This page collects calculated density and lattice parameter a for 9 crystals of space group P4mm that contain fluorine. The calculations were carried out in UPET at the PET-MAD-S 1.6 level. The mean atomic mass is derived from the formula of each crystal rather than calculated.

| crystal | density (g/cm³) | mean atomic mass (u) | a (Å) |
|---|---|---|---|
| Ba2BrClF2 | 4.826 | 71.34 | 4.4546 |
| CsTlBrF | 5.005 | 109.05 | 4.4874 |
| Ba2IBrF2 | 5.178 | 86.58 | 4.5589 |
| La2AsClF2 | 5.788 | 71.03 | 4.1981 |
| La2SbClF2 | 5.888 | 78.84 | 4.3295 |
| SnPbCl2F2 | 6.008 | 72.47 | 4.0643 |
| Zr2Ge2PF | 6.148 | 62.95 | 3.6125 |
| Ba2Cd2BiAsF2 | 6.765 | 102.67 | 4.5179 |
| La2BiClF2 | 6.821 | 93.37 | 4.3482 |

- Of all crystals in the table, Zr2Ge2PF has the smallest lattice parameter a (3.6125 Å) and Ba2IBrF2 the largest (4.5589 Å).
- When the crystals are compared by mean atomic mass, those with the higher values are mostly found to have a larger lattice parameter a too.
- This does not hold for every pair. CsTlBrF has a higher mean atomic mass than Ba2IBrF2 (109.05 u against 86.58 u), but a smaller lattice parameter a (4.4874 Å against 4.5589 Å).
- Down the group, the lattice parameter a is found to increase at each step (La2AsClF2 4.1981 Å, La2SbClF2 4.3295 Å, La2BiClF2 4.3482 Å).